Computed change in volume per atom and distance to the site's neighbours for point defects in crystals that contain silicon

The table below lists 18 point defects in crystals that contain silicon with their change in volume per atom and distance to the site's neighbours, all calculated with PET-OMat-S+D3(BJ) in UPET 0.3.1.

| crystal | crystal structure | defect | change in volume (%) | mean distance to neighbours (Å) |
|---|---|---|---|---|
| SiGeN2O | P2_1 | 25% S | 14.017 | 2.323 |
| SiGe2Sn3N8 | Pm | 12.5% S | 9.504 | 2.352 |
| Si3N4 | P6_3/m | 8.33% In | 5.025 | 2.025 |
| CaSiO3 | cubic perovskite | S-doped, cell of 40 atoms | 4.505 | 2.097 |
| SiO2 | I-42d | Ge-doped, cell of 24 atoms | 4.150 | 2.428 |
| Si2GeO6 | C2 | 25% Al | 4.137 | 1.749 |
| SiC | P6_3mc | 4.17% Ge | 3.266 | 2.168 |
| ZnAg2SiO4 | Pc | As-doped, cell of 32 atoms | 2.887 | 2.348 |
| SiS2 | CdI2 type | 5.56% Se | 2.276 | 2.424 |
| HfSiO4 | I4_1/amd | Ru-doped, cell of 48 atoms | 1.795 | 1.837 |
| Si5GeN8 | I-4 | Al-doped, cell of 28 atoms | 1.622 | 1.884 |
| Mg2SiSnN4 | I-4 | Ge-doped, cell of 32 atoms | 1.355 | 1.873 |
| Si2GeN4 | Pm | 4.17% C | 0.591 | 1.799 |
| In2Si2O7 | C2/m | 4.76% N | 0.400 | 1.670 |
| FeSi | P2_13 | 6.25% Mn | 0.242 | 2.524 |
| Ru4Si3Ge | R3 | Mn-doped, cell of 32 atoms | -0.562 | 2.668 |
| SiGe | Pmna | 12.5% P, −3% biaxial strain in the (001) plane | -0.835 | 2.357 |
| Y2Si2O7 | P2_1/c | 12.5% Zr | -1.137 | 2.122 |

There is no clear trend between the distance to the site's neighbours and the change in volume per atom here. A close match in distance to the site's neighbours does not mean a close change in volume per atom. SiGeN2O with 25% S and SiGe with 12.5% P have 2.323 Å and 2.357 Å, but 14.017 % and -0.835 %.